Listed below are 7 crystals of space group R3m that contain selenium and their maximum zone-centre phonon frequency without LO shift and mean nearest-neighbour distance, each computed in VASP with r2SCAN+rVV10.

```
crystal    max. phonon at Γ, no LO shift (cm⁻¹)  mean nearest-neighbour distance (Å)
MoSe2                                       352                                2.531
GaInSe2                                     269                                2.557
ScAsTeSe2                                   269                                2.729
ScInTeSe2                                   265                                2.759
GeSb2Se4                                    219                                2.769
ScSbTeSe2                                   260                                2.806
ScBiTeSe2                                   253                                2.837
```

An inverse relation between maximum zone-centre phonon frequency without LO shift and mean nearest-neighbour distance is observed: a higher maximum zone-centre phonon frequency without LO shift mostly goes with a smaller mean nearest-neighbour distance. A counterexample is ScSbTeSe2, whose maximum zone-centre phonon frequency without LO shift (260 cm⁻¹) is higher than that of GeSb2Se4 (219 cm⁻¹) but whose mean nearest-neighbour distance (2.806 Å) is larger than the value for GeSb2Se4 (2.769 Å). The smallest mean nearest-neighbour distance was calculated for MoSe2, 2.531 Å, whereas ScBiTeSe2 reaches the largest mean nearest-neighbour distance in the set, 2.837 Å. A steady increase of the mean nearest-neighbour distance is observed on going down the group in ScAsTeSe2 2.729 Å, ScSbTeSe2 2.806 Å, ScBiTeSe2 2.837 Å.